Maximum zone-centre phonon frequency without LO shift and formation energy of crystals that contain hafnium

The table lists the maximum zone-centre phonon frequency without LO shift and formation energy of 11 crystals that contain hafnium, calculated with MACE-MPA-0 in MACE 0.3.16. Calculations of this kind do not show whether all of these crystals can be made. Some of them exist only on paper.

| crystal | structure | max. phonon at Γ, no LO shift (cm⁻¹) | formation energy (eV/atom) |
|---|---|---|---|
| Hf2SnPb3O9 | P4/mmm | 731.32 | -2.307 |
| Hf2VN3 | P-3m1 | 505.99 | -1.543 |
| SrHfSe3 | cubic perovskite | 204.10 | -1.451 |
| Hf2Ta3V2C7 | R3m | 690.08 | -0.678 |
| Hf4TaC5 | I4/mmm | 638.71 | -0.968 |
| HfSi3C4 | P-4m2 | 745.64 | -0.095 |
| HfTi2CN2 | I4/mmm | 564.54 | -1.493 |
| HfTiSnN3 | P3m1 | 553.39 | -1.022 |
| HfTa3O8 | Cmmm | 591.91 | -2.810 |
| Mg2HfSnO6 | I4/m | 883.27 | -2.461 |
| Zr2HfS6 | Immm | 265.36 | -1.279 |

No clear connection between the formation energy and the maximum zone-centre phonon frequency without LO shift can be seen here. In the table, HfSi3C4 has the highest formation energy, at -0.095 eV/atom, and HfTa3O8 has the lowest formation energy, at -2.810 eV/atom.